### The volume per atom and formation energy of crystals that contain antimony

Calculations with SevenNet-0+D3(BJ) in SevenNet 0.13.0 gave the volume per atom and formation energy of 10 crystals that contain antimony, which are collected in the table below. No calculation was needed for the mean atomic mass, which was derived from the formula of each crystal.

\begin{tabular}{lrrr}
\hline
crystal & volume per atom (Å³) & formation energy (eV/atom) & mean atomic mass (u) \\
\hline
BiSbTe3 (Cm) & 32.446 & -0.1988 & 143 \\
NaSbO3 (R-3) & 13.072 & -1.7692 & 39 \\
AlIn6Sb7 (R3) & 34.219 & -0.0425 & 112 \\
Bi3SbTe6 (R3m) & 32.969 & -0.2250 & 151 \\
Bi4Sb4Te5SeS6 (Pm) & 27.542 & -0.2798 & 112 \\
Ca12BiSb3P2O3 (Fmm2) & 23.923 & -1.7056 & 55 \\
Sb2S3 (R-3m) & 23.619 & -0.3528 & 68 \\
AlGaSbP (I2\_12\_12\_1) & 23.983 & -0.2477 & 62 \\
Na2Sr6BiSbO12 (R-3) & 15.033 & -2.3944 & 50 \\
Ca12Bi2Sb3PO3 (Fmm2) & 24.579 & -1.6871 & 64 \\
\hline
\end{tabular}

Of the crystals in the table, AlIn6Sb7 had the largest volume per atom, at 34.219 Å³, and NaSbO3 the smallest, at 13.072 Å³. On the whole, where the formation energy was higher, the volume per atom was larger too. This tendency did not hold for BiSbTe3 and Bi3SbTe6. Although BiSbTe3 had the higher formation energy (-0.1988 eV/atom against -0.2250 eV/atom), its volume per atom of 32.446 Å³ was smaller than the 32.969 Å³ of Bi3SbTe6. Splitting the table gave a mean volume per atom of 19.152 Å³ for the 4 crystals that contain oxygen and of 29.130 Å³ for the others.